Calculated work function and density of states near the Fermi level of films that contain aluminium

For 10 films that contain aluminium, GPAW calculations at the LDA level give the work function and density of states near the Fermi level shown below. All crystal structures had first been relaxed with PBEsol.

```
crystal             crystal structure                     film  work function (eV)  DOS within 0.2 eV of the Fermi level (states/eV per atom)
CeYAl6(111)                         –   10 Å, Y at the surface               4.052                                                       1.03
Al16In3Sn2(100)                     –  14 Å, Sn at the surface               4.261                                                       0.45
AlGaInAu2(0001)                     –  13 Å, Al at the surface               4.322                                                       0.37
AlGaPt2(110)                        –   9 Å, Ga at the surface               4.967                                                       0.44
Mg3Sc3Al2(111)                      –  10 Å, Mg at the surface               4.064                                                       1.02
Al5Cu7Sn2(110)                      –  14 Å, Sn at the surface               4.178                                                       0.32
AlGaNi2(110)                        –   8 Å, Ga at the surface               5.045                                                       0.53
Al2CoRu(110)                   P4/mmm                    8.2 Å               5.053                                                       0.97
AlCuAg(100)                      C2/m                    6.6 Å               4.718                                                       0.30
Ti5Al12Co5Pt8(010)                  –  10 Å, Pt at the surface               4.893                                                       0.74
```

Here density of states near the Fermi level says little about work function. Of all entries, Al2CoRu(110) has the largest work function (5.053 eV) and CeYAl6(111) the smallest (4.052 eV).